## Table of electron affinity, ionisation energy and minimum direct gap for films with (110) faces

In the table I have put together the electron affinity, ionisation energy and minimum direct gap of 12 films with (110) faces. I calculated every value myself in CP2K at the PBE+D4 level. The crystal structures used here had already been relaxed with PBE.

```
crystal         crystal structure    film  electron affinity (eV)  ionisation energy (eV)  minimum direct gap (eV)
BaO(110)                rock salt   9.9 Å                   1.250                    2.62                      1.4
AlN(110)                rock salt   7.2 Å                   3.877                    4.63                      0.8
InAs(110)             zinc blende  10.9 Å                   4.272                    4.86                      0.6
NaC(110)                 I4_1/acd   7.2 Å                   1.630                    4.97                      3.4
CuInS2(110)                 I-42d   5.9 Å                   4.247                    5.18                      0.9
InN(110)              zinc blende   8.9 Å                   4.766                    5.20                      0.5
InCuSe2(110)                I-42d   4.2 Å                   4.048                    5.24                      1.2
AlAs(110)             zinc blende  16.2 Å                   4.346                    5.38                      1.6
ZnHgO2(110)                  Cmmm   6.1 Å                   5.346                    5.53                      0.2
AlHO2(110)                   Pnma   6.9 Å                   2.765                    5.90                      3.4
ZnO(110)              zinc blende   9.8 Å                   4.858                    6.02                      1.2
BaSrCl2F2(110)               Imma   8.6 Å                   1.343                    6.50                      5.2
```

The electron affinity and the minimum direct gap mostly move in opposite directions: when the electron affinity is larger, the minimum direct gap is usually smaller. I noticed at least one case that does not fit. With 4.346 eV, the electron affinity of AlAs(110) is larger than the 3.877 eV of AlN(110), but the minimum direct gap of AlAs(110) is larger, at 1.6 eV against 0.8 eV. Averaged over the 4 crystals that contain indium, the minimum direct gap is 0.8 eV. For the remaining crystals the average is 2.1 eV. The minimum direct gap ranges from 0.2 eV for ZnHgO2(110) to 5.2 eV for BaSrCl2F2(110).